### Table of change in volume per atom and substitution energy for silicon-doped crystals

Below are the change in volume per atom and substitution energy of 11 silicon-doped crystals. The calculations used r2SCAN as implemented in VASP.

| crystal | crystal structure | defect | change in volume (%) | substitution energy (eV) |
|---|---|---|---|---|
| YTi2Ga4 | I4/mmm | Si-doped, cell of 28 atoms | -0.54 | -0.06 |
| YAl3 | P6_3/mmc | Si-doped, cell of 24 atoms | -1.04 | -0.03 |
| TiTaAl6 | P4/mmm | Si-doped, cell of 32 atoms | -0.79 | 0.12 |
| AlCo | CsCl type | Si-doped, cell of 32 atoms | -0.65 | 0.23 |
| Al4GaSb2As3 | R3m | Si-doped, cell of 30 atoms | -1.97 | 0.99 |
| GaInTe2 | I4/mcm | Si-doped, cell of 32 atoms | 0.50 | 1.30 |
| Ga3AlAs4 | P3m1 | Si-doped, cell of 32 atoms | -0.27 | 1.58 |
| AlGaAsP | P3m1 | Si-doped, cell of 32 atoms | -0.28 | 1.64 |
| AlGa3SbAs3 | Pmm2 | Si-doped, cell of 32 atoms | -0.17 | 1.66 |
| AlGa2As3 | P3m1 | Si-doped, cell of 24 atoms | 0.31 | 1.68 |
| AlIn5N6 | P3m1 | Si-doped, cell of 36 atoms | 3.51 | 3.61 |

There is a tendency for the substitution energy to be higher when the change in volume per atom is larger. The tendency does not hold for Si-doped YTi2Ga4 and Si-doped Al4GaSb2As3. Although Si-doped YTi2Ga4 has a larger change in volume per atom (-0.54 % against -1.97 %), its substitution energy of -0.06 eV is lower than the 0.99 eV of Si-doped Al4GaSb2As3. Si-doped GaInTe2 is another exception: it has the larger change in volume per atom (0.50 % against -0.28 % for Si-doped AlGaAsP), yet its substitution energy is lower (1.30 eV against 1.64 eV). The substitution energy ranges from -0.06 eV for Si-doped YTi2Ga4 to 3.61 eV for Si-doped AlIn5N6. Only neutral defects are considered. Their energies assume that atoms are exchanged with the pure elements.